# Calculated lattice parameter a and density of states near the Fermi level of crystals with the cubic Laves structure

This table collects our revTPSS results for the lattice parameter a and density of states near the Fermi level of 8 crystals with the cubic Laves structure. We run all calculations in VASP 6.6.1.

\begin{tabular}{lrr}
\hline
crystal & a (Å) & DOS within 0.2 eV of the Fermi level (states/eV per atom) \\
\hline
BaAl2 & 8.42 & 0.56 \\
HfCo2 & 6.77 & 1.34 \\
CaAl2 & 7.96 & 0.46 \\
NbCo2 & 6.67 & 1.56 \\
CaPt2 & 7.62 & 0.71 \\
ZrCo2 & 6.81 & 1.23 \\
SrAl2 & 8.23 & 0.50 \\
CaPd2 & 7.64 & 0.57 \\
\hline
\end{tabular}

Of all entries, BaAl2 shows the largest lattice parameter a (8.42 Å) and NbCo2 the smallest lattice parameter a (6.67 Å). Sorting the rows by density of states near the Fermi level shows that the lattice parameter a mostly drops along the way, so a higher density of states near the Fermi level tends to mean a smaller lattice parameter a. BaAl2 and CaAl2 go against this tendency. The density of states near the Fermi level of BaAl2 is higher (0.56 states/eV per atom against 0.46 states/eV per atom), yet its lattice parameter a is larger (8.42 Å against 7.96 Å). Down the group, the lattice parameter a grows step by step: CaAl2 7.96 Å, SrAl2 8.23 Å, BaAl2 8.42 Å. For the remaining crystals the mean lattice parameter a is 7.97 Å, while for the 3 that contain cobalt it is 6.75 Å.